# Crystals of space group F-43m: degree of spin polarisation near the Fermi level, lattice parameter a and maximum atomic spin moment

Using VASP 6.6.1 with r2SCAN, the degree of spin polarisation near the Fermi level, lattice parameter a and maximum atomic spin moment were calculated for 15 crystals of space group F-43m. The table below shows what came out. The column with the mean atomic mass is different from the others, because it depends only on the formula and not on any calculation.

| crystal | degree of spin polarisation (%) | mean atomic mass (u) | a (Å) | max. spin moment of an atom (μB) |
|---|---|---|---|---|
| Ni2CuAg | 66.20 | 72.2 | 5.8419 | 0.50 |
| LaTiRuSnO6 | 99.58 | 50.3 | 7.8672 | 0.80 |
| SrCaZrVO6 | 100.00 | 36.6 | 7.9410 | 0.96 |
| SrZrVPbO6 | 100.00 | 53.3 | 8.0070 | 0.98 |
| BaSrZrVO6 | 100.00 | 46.3 | 8.0620 | 0.98 |
| BaSrHfVO6 | 100.00 | 55.0 | 8.0232 | 1.00 |
| VTlAgF6 | 100.00 | 53.0 | 8.5098 | 1.02 |
| InCoAgAu | 27.98 | 119.6 | 6.4817 | 1.92 |
| CoNi2Pd | 73.00 | 70.7 | 5.7806 | 2.16 |
| GaFe2Pt | 34.44 | 94.1 | 5.9610 | 2.99 |
| Fe2PtPb | 23.54 | 128.5 | 6.3505 | 3.13 |
| MnNiRhSi | 44.13 | 61.2 | 5.8385 | 3.80 |
| MnNiRhGe | 45.18 | 72.3 | 5.9351 | 3.85 |
| MnNiRhSn | 46.03 | 83.8 | 6.1715 | 3.97 |
| MnNiRhPb | 45.71 | 105.9 | 6.2843 | 4.03 |

There is a tendency in the table: where the degree of spin polarisation near the Fermi level is higher, the mean atomic mass is usually lower. It is a tendency, not a strict law, so some crystals may not follow it. BaSrHfVO6 does not follow this pattern. Its degree of spin polarisation near the Fermi level of 100.00 % is higher than the 99.58 % of LaTiRuSnO6, yet its mean atomic mass, 55.0 u, is higher than that of LaTiRuSnO6 (50.3 u). We might expect a steady trend when one element moves down its group. In MnNiRhSi 44.13 %, MnNiRhGe 45.18 %, MnNiRhSn 46.03 %, MnNiRhPb 45.71 %, however, the degree of spin polarisation near the Fermi level goes up at some steps and down at others.

Calculations of this kind do not tell us whether all of these crystals can actually be made. Some of them exist only on paper.